# Computed volume per atom and density for crystals of space group P-3m1

Calculations with SevenNet 0.13.0 at the SevenNet-0 level yielded the volume per atom and density reported below for 11 crystals of space group P-3m1. Unlike the other columns, the mean atomic mass was obtained from the formula rather than from the calculations.

| crystal | volume per atom (Å³) | density (g/cm³) | mean atomic mass (u) |
|---|---|---|---|
| AgAuPd2Sn2 | 18.7 | 11.2 | 125.85 |
| CaMg2Bi2 | 31.0 | 5.4 | 101.33 |
| Ba3SeO2 | 26.4 | 5.5 | 87.16 |
| SrPb2F6 | 17.6 | 6.5 | 68.45 |
| GaMo4P2C | 14.2 | 7.7 | 65.94 |
| Ga3Ni2 | 14.1 | 7.7 | 65.31 |
| Sb2O3 | 14.4 | 6.7 | 58.30 |
| Y2S3 | 23.5 | 3.9 | 54.80 |
| AlNi3 | 11.7 | 7.2 | 50.77 |
| AlGaCu2O4 | 10.8 | 5.5 | 35.97 |
| Ti2CrN3 | 9.5 | 5.5 | 31.63 |

- The volume per atom ranges from 9.5 Å³ for Ti2CrN3 to 31.0 Å³ for CaMg2Bi2.
- In general, a higher mean atomic mass goes along with a larger volume per atom in this set.
- For GaMo4P2C and Y2S3 the tendency does not hold. With 65.94 u, the mean atomic mass of GaMo4P2C is higher than the 54.80 u of Y2S3, yet its volume per atom, 14.2 Å³, is smaller than 23.5 Å³.
- The 3 crystals that contain gallium have a mean volume per atom of 13.0 Å³, while the remaining ones average 19.1 Å³.